## Calculated elastic constant C33, Poisson's ratio, density and elastic constant C11 of crystals of space group P6/mmm

We look at the elastic constant C33, Poisson's ratio, density and elastic constant C11 of 6 crystals of space group P6/mmm. The numbers are calculated, not measured. The method is HSE06, and the program is the unnamed code.

| crystal | C33 (GPa) | Poisson's ratio | density (g/cm³) | C11 (GPa) |
|---|---|---|---|---|
| TiCu2 | 266 | 0.31 | 7.3 | 249.9 |
| CoSn | 312 | 0.25 | 9.0 | 265.8 |
| Cu2Mo | 441 | 0.31 | 9.6 | 313.4 |
| TaCu2 | 421 | 0.29 | 12.4 | 313.8 |
| CdRe3Ge2 | 351 | 0.30 | 12.7 | 388.7 |
| IrSn | 343 | 0.29 | 13.2 | 319.6 |

A higher density usually means a higher elastic constant C11 in this table. The link is a tendency, not an exact one. One exception is IrSn against CdRe3Ge2. IrSn has the higher density (13.2 g/cm³ against 12.7 g/cm³). Yet its elastic constant C11 is lower: 319.6 GPa against 388.7 GPa. IrSn has the highest density here, 13.2 g/cm³. TiCu2 has the lowest, 7.3 g/cm³.